This table gathers calculated surface energy, minimum direct gap and electron affinity for 15 films with (101) faces. The calculations were done in GPAW with PBE.

```
crystal        crystal structure    film  surface energy (J/m²)  minimum direct gap (eV)  electron affinity (eV)
Cu2GeO4(101)               I-42m   4.1 Å                  0.473                      0.2                     6.8
PtS(101)                P4_2/mmc  18.3 Å                  0.746                      0.4                     5.1
In2CdSe4(101)              I-42m  15.9 Å                  0.389                      0.9                     4.9
ZnIn2Se4(101)              I-42m   5.2 Å                  0.294                      1.6                     4.8
TiO2(101)                 rutile   7.5 Å                  1.090                      1.9                     4.6
HfSnO4(101)             I4_1/amd   9.7 Å                  1.108                      1.9                     4.5
Cu2HgI4(101)               I-42m   5.6 Å                  0.058                      1.3                     4.1
MgZnO2(101)             I4_1/amd   7.7 Å                  1.167                      1.9                     4.0
InTe(101)                 I4/mcm   8.3 Å                  0.296                      0.9                     3.9
Li2PdH4(101)              I4/mmm   7.4 Å                  0.191                      2.2                     3.5
Bi2SO2(101)               I4/mmm   3.7 Å                  0.239                      2.2                     3.4
Bi2SeO2(101)              I4/mmm  11.2 Å                  0.339                      1.5                     3.3
KInTe2(101)               I4/mcm   5.7 Å                  0.119                      1.9                     2.7
HfO2(101)               P4_2/nmc  11.9 Å                  1.101                      4.3                     2.6
NaGaSe2(101)              I4/mcm   4.9 Å                  0.140                      2.0                     2.5
```

Crystals with a larger electron affinity mostly have a smaller minimum direct gap. The tendency does not hold everywhere. Compare TiO2(101) and InTe(101): the electron affinity is 4.6 eV for TiO2(101) and 3.9 eV for InTe(101), while the minimum direct gap is 1.9 eV for TiO2(101) and 0.9 eV for InTe(101), so the minimum direct gap of TiO2(101) is larger. HfO2(101) has the largest minimum direct gap here, 4.3 eV, while Cu2GeO4(101) has the smallest minimum direct gap, 0.2 eV.